# Density of states near the Fermi level and work function for films with (10-11) faces

Below you will find 11 films with (10-11) faces, each with its density of states near the Fermi level and work function. These numbers were calculated, not measured: the method is r2SCAN, and the program is VASP. Before these calculations, the crystal structures had been relaxed with a different method, PBEsol.

```
crystal	crystal structure	film	DOS within 0.2 eV of the Fermi level (states/eV per atom)	work function (eV)
AlCu4(10-11)	R-3m	6.8 Å	0.31	4.281
Ti3O2(10-11)	R-3c	6.3 Å	0.68	2.911
Fe3Ni2(10-11)	R-3m	9.9 Å	1.00	4.413
Hf5Ti2B14(10-11)	–	15 Å, Ti at the surface	0.19	4.677
Li3In2(10-11)	R-3m	11.7 Å	0.29	3.409
Ba2Sr7(10-11)	–	10 Å, Sr at the surface	1.48	2.478
Ni3S2(10-11)	R32	12.0 Å	0.48	4.647
Ca2P(10-11)	R-3m	7.1 Å	0.39	2.713
Ta2VN3(10-11)	P-62m	7.2 Å	0.42	3.847
PdIr(10-11)	R-3m	9.4 Å	1.22	5.114
Y(10-11)	hcp	10.9 Å	2.01	3.220
```

If you compare the density of states near the Fermi level with the work function, no clear pattern shows up in this table. The largest work function belongs to PdIr(10-11) (5.114 eV), and the smallest to Ba2Sr7(10-11) (2.478 eV).